# Isotopically pure lattice thermal conductivity at 300 K and lattice parameter a in crystals of space group Pmm2

For 19 crystals of space group Pmm2 I computed the isotopically pure lattice thermal conductivity at 300 K and lattice parameter a using r2SCAN as implemented in the unnamed code. The values are collected below.

```
crystal     lattice thermal conductivity at 300 K, single isotopes (W/(m K))  a (Å)
Zn3CdO4                                                                 16.2   3.29
Al3BAsP3                                                                27.3   3.71
CaTi2PbO6                                                                3.9   3.74
MgZn5S6                                                                 20.0   3.84
Zn3CdS4                                                                 14.1   3.88
SrTi2PbO6                                                                3.7   3.90
Ga2In2AsP3                                                              29.9   4.05
GaIn3P4                                                                 41.6   4.09
GaIn5SbP5                                                               14.0   4.19
Cd4SeS3                                                                  9.4   4.20
GaIn5BiP5                                                                5.9   4.21
GaIn3As4                                                                16.7   4.24
Al6Sb5P                                                                 29.3   4.28
ZnCdTeSe                                                                 6.1   4.29
Zn3CdTe4                                                                 7.9   4.39
Al3InSb4                                                                20.7   4.43
CdHgTeSe                                                                 0.9   4.51
In6Sb5P                                                                  9.6   4.56
GaIn3Sb4                                                                11.7   4.56
```

As far as I can tell, the isotopically pure lattice thermal conductivity at 300 K and the lattice parameter a vary independently in this table. The highest isotopically pure lattice thermal conductivity at 300 K here belongs to GaIn3P4, at 41.6 W/(m K). At the other end is CdHgTeSe, with 0.9 W/(m K). Averaged over the 3 crystals that contain aluminium, the isotopically pure lattice thermal conductivity at 300 K is 25.8 W/(m K). For the rest it is 13.2 W/(m K). In the series GaIn3P4 41.6 W/(m K), GaIn3As4 16.7 W/(m K), GaIn3Sb4 11.7 W/(m K), where only one element changes down its group, the isotopically pure lattice thermal conductivity at 300 K decreases every time.